# Table of volume per atom and density of states near the Fermi level for crystals of two elements

This table holds calculated values for 12 crystals of two elements. It gives their volume per atom and density of states near the Fermi level. LDA in VASP was used.

| crystal | structure | volume per atom (Å³) | DOS within 0.2 eV of the Fermi level (states/eV per atom) |
|---|---|---|---|
| AlCu3 | Fm-3m | 11.6 | 0.3 |
| Rh3Ru7 | P-6m2 | 13.1 | 0.9 |
| PdSi | CsCl type | 13.6 | 0.3 |
| NbIr3 | Cu3Au type | 14.6 | 0.4 |
| V2O5 | I4/mmm | 14.9 | 0.3 |
| WMo4 | I4/m | 15.2 | 0.6 |
| TiW | P2_1/m | 15.4 | 1.2 |
| ZnS | rock salt | 15.4 | 0.3 |
| InAg | P4/mmm | 19.1 | 0.3 |
| LiMg7 | P-6m2 | 21.2 | 0.4 |
| CdTe | rock salt | 26.3 | 0.4 |
| AsTe2 | CdI2 type | 26.7 | 0.6 |

The volume per atom ranges from 11.6 Å³ for AlCu3 to 26.7 Å³ for AsTe2. The volume per atom varies without a clear pattern as the density of states near the Fermi level changes. Expect slightly small volumes from LDA. The densities will be slightly high.